## Shear modulus, mean nearest-neighbour distance, bulk modulus and density for a set of crystals that contain rhodium

The table lists 13 crystals that contain rhodium. For each one it gives the shear modulus, mean nearest-neighbour distance, bulk modulus and density. All values were calculated with PET-MAD-S 1.6 in UPET.

| crystal | structure | shear modulus (GPa) | mean nearest-neighbour distance (Å) | bulk modulus (GPa) | density (g/cm³) |
|---|---|---|---|---|---|
| Hf2Rh | I4/mcm | 28 | 2.773 | 130.5 | 13.2 |
| RhRu3 | P-6m2 | 139 | 2.643 | 266.9 | 12.4 |
| Hf3Rh3SiGe2 | P-6 | 83 | 2.562 | 159.8 | 11.7 |
| NbRh3 | Cu3Au type | 135 | 2.734 | 238.9 | 11.5 |
| NbV3Rh12 | Im-3m | 137 | 2.661 | 238.1 | 11.2 |
| HfRhSi | P-62m | 100 | 2.563 | 180.8 | 11.0 |
| InRh | CsCl type | 50 | 2.778 | 141.2 | 11.0 |
| Cu2AgRh | Heusler | 40 | 2.597 | 153.2 | 10.4 |
| Ti2Al2RhIrRu2 | I4mm | 109 | 2.610 | 189.9 | 9.6 |
| AlGaRh2 | Heusler | 88 | 2.587 | 182.0 | 9.4 |
| AlGaRh2 | R-3m | 87 | 2.572 | 181.8 | 9.4 |
| Zr2Rh2BiSb | R3m | 53 | 2.713 | 135.5 | 9.3 |
| Al2RhRu | Heusler | 110 | 2.583 | 194.6 | 8.1 |

At the top for bulk modulus stands RhRu3, with 266.9 GPa. At the bottom stands Hf2Rh, with 130.5 GPa. There is a clear trend. A higher bulk modulus tends to come with a higher shear modulus. A few crystals may break it. Cu2AgRh and Zr2Rh2BiSb go against the trend. The bulk modulus is 153.2 GPa for Cu2AgRh and 135.5 GPa for Zr2Rh2BiSb. But the shear modulus is 40 GPa for Cu2AgRh and 53 GPa for Zr2Rh2BiSb, so it is lower for Cu2AgRh.

Not every crystal here may be possible to make. Calculations of this kind cannot settle that, and some of these crystals exist only on paper.